# Films with (001) faces: density of states near the Fermi level and mean nearest-neighbour distance

We calculate the density of states near the Fermi level and mean nearest-neighbour distance of 12 films with (001) faces. We use PBEsol and run the calculations in VASP. The table below shows the results.

```
crystal	crystal structure	film	DOS within 0.2 eV of the Fermi level (states/eV per atom)	mean nearest-neighbour distance (Å)
Co(001)	fcc	3.5 Å	1.253	2.33
FeMoSi2(001)	P2_1	9.4 Å	0.938	2.35
TaW6(001)	C2/m	7.0 Å	0.774	2.62
TiTaSi4(001)	P2/c	4.1 Å	0.629	2.44
TaW2(001)	–	14 Å, W at the surface	0.605	2.71
Ti2WSi6(001)	C2/m	9.1 Å	0.557	2.57
InTe(001)	rock salt	15.4 Å	0.456	3.05
CoSb2(001)	P2_1/c	11.5 Å	0.456	2.46
Li2AgSn2(001)	I4_1/amd	19.8 Å	0.382	2.72
Hf3S4(001)	C2/m	5.6 Å	0.361	2.53
TaNb2C3(001)	I4/mmm	13.4 Å	0.311	2.17
Al9Pt2(001)	P2_1/c	13.2 Å	0.309	2.52
```

In this table the mean nearest-neighbour distance and the density of states near the Fermi level show no clear relation. The mean nearest-neighbour distance ranges from 2.17 Å for TaNb2C3(001) to 3.05 Å for InTe(001).